# Calculated minimum direct gaps for crystals of space group P3m1 that contain sulfur

This table lists the minimum direct gaps of 7 crystals of space group P3m1 that contain sulfur, calculated with HSEsol in the unnamed code. Before the present calculations, each structure was relaxed with rVV10. Unlike the other columns, the mean atomic mass is obtained from the formula alone.

| crystal | mean atomic mass (u) | minimum direct gap (eV) |
|---|---|---|
| WMoTe3S | 115.77 | 1.042 |
| Hf2SeS3 | 88.69 | 2.164 |
| TiSn3Se3S5 | 66.77 | 1.081 |
| TiSnSe2S2 | 64.77 | 0.996 |
| Zr3TiSe3S5 | 59.90 | 1.005 |
| Zr2SeS3 | 59.60 | 1.773 |
| Pt2SeS3 | 94.22 | 1.146 |

These data do not suggest a clear dependence of the mean atomic mass on the minimum direct gap.

The data set includes crystals that exist only on paper. Whether each of them can be made is not something these calculations reveal.